### A survey of elastic constant C44, shear modulus and formation energy in crystals that contain phosphorus

The table below lists the calculated elastic constant C44, shear modulus and formation energy of 11 crystals that contain phosphorus, obtained with PBEsol in GPAW.

```
crystal,structure,C44 (GPa),shear modulus (GPa),formation energy (eV/atom)
Rb4HgP2,R-3m,5.28,7.6,-0.3532
Cd2PI,P3m1,2.81,8.6,-0.2626
Y4P2Se3,P-6m2,10.54,19.0,-1.3937
In2AsP,P3m1,23.65,29.0,-0.2063
AlInSbP,P3m1,22.65,29.2,-0.1915
Al2InAsP2,P3m1,33.94,38.6,-0.4045
Al3AsP2,P3m1,38.15,43.4,-0.5218
Ga2AsP,P-4m2,58.12,45.9,-0.3392
InBSbP,R3m,37.69,47.0,0.1117
ZnBeGeSnP4,I-4,63.31,49.8,-0.2094
B2PN,R3m,178.86,186.8,-0.3336
```

The shear modulus and the elastic constant C44 tend to rise together, with a higher shear modulus generally accompanied by a higher elastic constant C44. Still, there are departures from the trend, such as Cd2PI and Rb4HgP2. Here Cd2PI has the higher shear modulus, at 8.6 GPa against 7.6 GPa, while its elastic constant C44 is lower, at 2.81 GPa against 5.28 GPa. The shear modulus spans from 7.6 GPa for Rb4HgP2 up to 186.8 GPa for B2PN.